For 7 sheets that contain silicon, the energy above the bulk and band gap were calculated with PBE+D3(BJ) using the unnamed code. The results are collected in the following table.

| crystal | form | energy above the bulk (J/m²) | band gap (eV) |
|---|---|---|---|
| SiPbN2 | 2 layers | 0.573 | 0.00 |
| SiGe5AsP5 | 3 layers | 0.522 | 0.60 |
| ZnSiCS | single layer | 0.509 | 0.00 |
| MgAu2SiS4 | single layer | 0.462 | 1.87 |
| Cr2SiGeTe6 | single layer | 0.431 | 0.30 |
| SiSeS | single layer | 0.369 | 0.64 |
| SiS2 | single layer | 0.251 | 3.27 |

Of the crystals in the table, 4 contain sulfur. Their mean band gap is 1.45 eV, while that of the other crystals is 0.30 eV. The band gap and the energy above the bulk tend to move in opposite directions: where the band gap is larger, the energy above the bulk is mostly lower. Comparing SiGe5AsP5 with ZnSiCS gives a counterexample. The band gap is larger for SiGe5AsP5 (0.60 eV against 0.00 eV), while the energy above the bulk is higher (0.522 J/m² against 0.509 J/m²).